HSE06 calculations in VASP gave the density of states near the Fermi level and Fermi velocity listed here for 19 crystals of two elements. Each structure was first relaxed with r2SCAN. Mean atomic mass comes from the formula, not from the calculations.

```
crystal    structure  DOS within 0.2 eV of the Fermi level (states/eV per atom)  mean Fermi velocity (×10⁵ m/s)  mean atomic mass (u)
AlNi            R-3m                                                        0.2                           9.794                  42.8
AlCu3          Fm-3m                                                        0.2                          14.946                  54.4
GaIr            R-3m                                                        0.4                           8.432                 131.0
TiTa          P4/nmm                                                        1.3                           4.522                 114.4
Zr3Ga     Cu3Au type                                                        0.6                           4.540                  85.8
ScB2          P6/mmm                                                        0.2                           8.013                  22.2
CoN      zinc blende                                                        0.6                           6.071                  36.5
InCu3     Cu3Au type                                                        0.2                          14.615                  76.4
PtRu         WC type                                                        0.9                           4.909                 148.1
NbS        NiAs type                                                        0.5                           7.296                  62.5
ScAl2         P6/mmm                                                        0.3                           7.301                  33.0
KN2           I4/mmm                                                        0.5                           5.656                  22.4
CrIr          P4/mmm                                                        0.4                           7.897                 122.1
NbNi3         I4/mmm                                                        0.3                           6.234                  67.2
NbMo            Cmmm                                                        0.5                           8.753                  94.4
InAu3     Cu3Au type                                                        0.3                          14.868                 176.4
VSe          WC type                                                        0.5                           6.115                  65.0
Pd3Sn          Fm-3m                                                        0.3                          11.066                 109.5
TaCo3     Cu3Au type                                                        0.3                           5.149                  89.4
```

The density of states near the Fermi level mostly falls as the Fermi velocity rises: a higher Fermi velocity tends to come with a lower density of states near the Fermi level. The trend fails for NbMo against TaCo3. With the higher Fermi velocity (8.753 ×10⁵ m/s against 5.149 ×10⁵ m/s), NbMo has the higher density of states near the Fermi level (0.5 states/eV per atom against 0.3 states/eV per atom).

The Fermi velocity is highest for AlCu3, at 14.946 ×10⁵ m/s, and lowest for TiTa, at 4.522 ×10⁵ m/s. TiTa and Zr3Ga have nearly the same Fermi velocity (4.522 ×10⁵ m/s, 4.540 ×10⁵ m/s) but clearly different densities of states near the Fermi level (1.3 states/eV per atom, 0.6 states/eV per atom).